**Crystals of the NiAs type: bulk modulus, formation energy and elastic constant C13**

The numbers in this table are calculated, not measured: bulk modulus, formation energy and elastic constant C13 for 6 crystals of the NiAs type, from PET-MAD-S 1.6 runs in UPET 0.3.1.

```
crystal	bulk modulus (GPa)	formation energy (eV/atom)	C13 (GPa)
AlAs	89.8	-0.29	58.14
NbS	165.1	-1.10	129.13
NbC	304.2	-0.62	201.51
TaN	290.0	-1.08	124.04
CuSn	76.1	0.02	79.73
AlP	100.5	-0.44	52.58
```

The formation energy runs from -1.10 eV/atom for NbS up to 0.02 eV/atom for CuSn. On the whole, crystals with a higher formation energy have a lower bulk modulus, though not every pair follows this. NbC and NbS don't fit this. The formation energy of NbC is higher (-0.62 eV/atom vs. -1.10 eV/atom), but its bulk modulus of 304.2 GPa is higher than the 165.1 GPa of NbS. A close match in formation energy doesn't mean a close bulk modulus. Compare NbS (-1.10 eV/atom, 165.1 GPa) with TaN (-1.08 eV/atom, 290.0 GPa).